The table below lists the mean nearest-neighbour distance and work function of 9 films with (101) faces, calculated with PBEsol in Quantum ESPRESSO.

```
crystal        crystal structure                    film  mean nearest-neighbour distance (Å)  work function (eV)
BaMn2SbP(101)                  –  7 Å, Sb at the surface                                2.479                 4.3
InTe(101)                 I4/mcm                  10.7 Å                                2.883                 4.3
Al2Cu(101)                     –  8 Å, Cu at the surface                                2.489                 4.5
NiO(101)                P4_2/mmc                   4.9 Å                                1.800                 5.1
Zr2Rh(101)                I4/mcm                   6.3 Å                                2.660                 3.9
Cd(101)                   I4/mmm                  13.9 Å                                2.976                 4.3
Ni2B(101)                 I4/mcm                   6.4 Å                                2.019                 5.0
TaP4(101)                 P4/mmm                   8.1 Å                                2.247                 4.7
Pt2Si(101)                I4/mmm                   9.8 Å                                2.392                 5.0
```

Of all entries, Cd(101) has the largest mean nearest-neighbour distance, at 2.976 Å, while NiO(101) has the smallest mean nearest-neighbour distance, at 1.800 Å. Where a crystal has a larger work function than another, its mean nearest-neighbour distance is in most cases smaller. A counterexample is given by Cd(101) and Zr2Rh(101). Although Cd(101) has the larger work function (4.3 eV against 3.9 eV), a larger mean nearest-neighbour distance is obtained for it (2.976 Å against 2.660 Å).